### Calculated transverse speed of sound, longitudinal speed of sound and lattice parameter a of crystals of space group Cmc2_1

I calculated the transverse speed of sound, longitudinal speed of sound and lattice parameter a of 10 crystals of space group Cmc2_1 with PBE, using VASP, and collect the results in the table below.

| crystal | transverse speed of sound (km/s) | longitudinal speed of sound (km/s) | a (Å) |
|---|---|---|---|
| Si2N2O | 5.875 | 9.7 | 8.9658 |
| Al2InN3 | 4.460 | 7.9 | 9.8329 |
| Ti2N2O | 3.253 | 7.1 | 10.0931 |
| Al2InP3 | 3.542 | 6.3 | 11.9508 |
| Si2P2O | 3.946 | 6.1 | 10.0875 |
| GaIn2P3 | 2.853 | 5.0 | 12.2876 |
| Al2InAs3 | 2.795 | 5.0 | 12.4273 |
| Si2As2O | 2.866 | 4.5 | 10.4612 |
| CsKSe3 | 1.288 | 2.3 | 8.1086 |
| CsKTe3 | 1.195 | 2.1 | 8.4378 |

I find the highest longitudinal speed of sound for Si2N2O (9.7 km/s) and the lowest longitudinal speed of sound for CsKTe3 (2.1 km/s). On the whole, the transverse speed of sound rises with the longitudinal speed of sound: where the longitudinal speed of sound is higher, the transverse speed of sound is mostly higher too.

The trend breaks down for Ti2N2O relative to Si2P2O. Its longitudinal speed of sound is higher, at 7.1 km/s against 6.1 km/s, but its transverse speed of sound is lower, at 3.253 km/s against 3.946 km/s. Splitting the table, the 3 crystals that contain nitrogen average 8.2 km/s in longitudinal speed of sound, while the others average 4.5 km/s. The longitudinal speed of sound decreases steadily along the series Si2N2O 9.7 km/s, Si2P2O 6.1 km/s, Si2As2O 4.5 km/s, in which a single element moves down its group.